**Formation energy and shear modulus of crystals of space group Cmmm that contain tungsten**

In the table, 7 crystals of space group Cmmm that contain tungsten are given with their formation energy and shear modulus, which were obtained from PET-MAD-S 1.6 calculations in UPET 0.3.1.

```
crystal,formation energy (eV/atom),shear modulus (GPa)
Ta2VW3,-0.0769,79.33
W3MoSi8,-0.3495,175.11
TaNbW12,-0.0260,112.68
LaWB4,-0.5197,158.46
NbW,-0.0429,70.12
Hf2W,0.1633,32.69
NbW5,-0.0186,107.75
```

In general, the shear modulus is lower where the formation energy is higher. TaNbW12 and Ta2VW3 go against this. Although the formation energy of TaNbW12 (−0.0260 eV/atom) is higher than that of Ta2VW3 (−0.0769 eV/atom), a higher shear modulus is obtained for TaNbW12: 112.68 GPa against 79.33 GPa.